The 14 crystals of space group P3m1 that contain nitrogen in the table come with their shear modulus, formation energy and bulk modulus. These are MACE-MPA-0 results from MACE 0.3.16.

```
crystal,shear modulus (GPa),formation energy (eV/atom),bulk modulus (GPa)
In3AsPN,26.18,0.006,71.27
Al3Ga3As4N2,27.25,-0.316,75.48
Ta3NbN4,35.90,-0.820,226.77
AlGaPN,46.59,-0.498,95.38
Al2PN,54.36,-0.800,117.95
ScGa4InN6,56.62,-0.570,126.89
TaSiN2,88.71,-0.726,219.02
ZrNbCrN3,103.70,-1.025,256.61
TaW2CN2,115.06,-0.342,315.53
ZrNb2WN4,131.39,-0.994,291.68
Ti2MnCN2,144.12,-1.061,172.09
TiRuMo2N4,148.03,-0.471,310.18
Zr5NbC3N3,161.87,-1.270,259.30
Hf2TiC2N,184.89,-1.270,265.78
```

On the whole, the shear modulus is lower in crystals whose formation energy is higher. An example against the trend: TaW2CN2 has a formation energy of −0.342 eV/atom, Ta3NbN4 one of −0.820 eV/atom. The shear modulus of TaW2CN2 is 115.06 GPa, which is higher than 35.90 GPa for Ta3NbN4. Among the entries, 3 contain zirconium. Their formation energy averages −1.096 eV/atom, while the other crystals average −0.624 eV/atom.